Crystals of space group R-3m: volume per atom and density

Here are 9 crystals of space group R-3m. We calculated their volume per atom and density with PBE, using VASP 6.6.1. Don't count the mean atomic mass as a result. It comes from the formula alone.

| crystal | volume per atom (Å³) | mean atomic mass (u) | density (g/cm³) |
|---|---|---|---|
| Na2Ca2Se3 | 30.6 | 51.86 | 2.82 |
| Mg2I | 29.6 | 58.50 | 3.28 |
| B3N2 | 5.7 | 12.09 | 3.53 |
| GaIn2N | 30.7 | 78.34 | 4.23 |
| Zn3Cl2 | 20.9 | 53.41 | 4.25 |
| Be3TeSe2 | 18.4 | 52.10 | 4.69 |
| MgCd3Te2 | 28.0 | 102.79 | 6.10 |
| GeSb2Te4 | 32.0 | 118.08 | 6.12 |
| Mo2As | 16.0 | 88.94 | 9.21 |

Put the mean atomic mass next to the density. Mostly, when one goes up, so does the other. But look at Mg2I and Be3TeSe2. Mg2I has the higher mean atomic mass, 58.50 u against 52.10 u. Yet its density is lower: 3.28 g/cm³ against 4.69 g/cm³.

Mg2I is less dense than Be3TeSe2, although its atoms weigh more. The reason is the volume per atom: 29.6 Å³ for Mg2I, 18.4 Å³ for Be3TeSe2. Density is mass over that volume. For the density, the two ends are Mo2As at 9.21 g/cm³ and Na2Ca2Se3 at 2.82 g/cm³.

PBE usually gives volumes slightly larger than measured. So its densities come out slightly too low.